## Bulk modulus and electronic permittivity of crystals of space group R-3m

This file covers 7 crystals of space group R-3m. Their bulk modulus and electronic permittivity are results of calculations with r2SCAN in the unnamed code, not measured values.

```
crystal,bulk modulus (GPa),electronic relative permittivity
ScInN2,199.6,8.129
MgZnO2,178.8,3.708
LiCoO2,164.3,6.034
YCuO2,127.7,4.633
InAgS2,76.4,6.265
Li2HCl,32.2,3.144
K4BrCl3,18.3,2.303
```

Of the crystals listed, ScInN2 has the highest bulk modulus (199.6 GPa) and K4BrCl3 the lowest (18.3 GPa). As a tendency, the electronic permittivity is higher for crystals whose bulk modulus is higher.

The tendency does not hold for MgZnO2 and InAgS2. Although the bulk modulus of MgZnO2 is higher (178.8 GPa compared with 76.4 GPa), its electronic permittivity, 3.708, is lower than that of InAgS2, 6.265. The mean bulk modulus is 156.9 GPa for the 3 crystals that contain oxygen and 81.6 GPa for the rest of the table.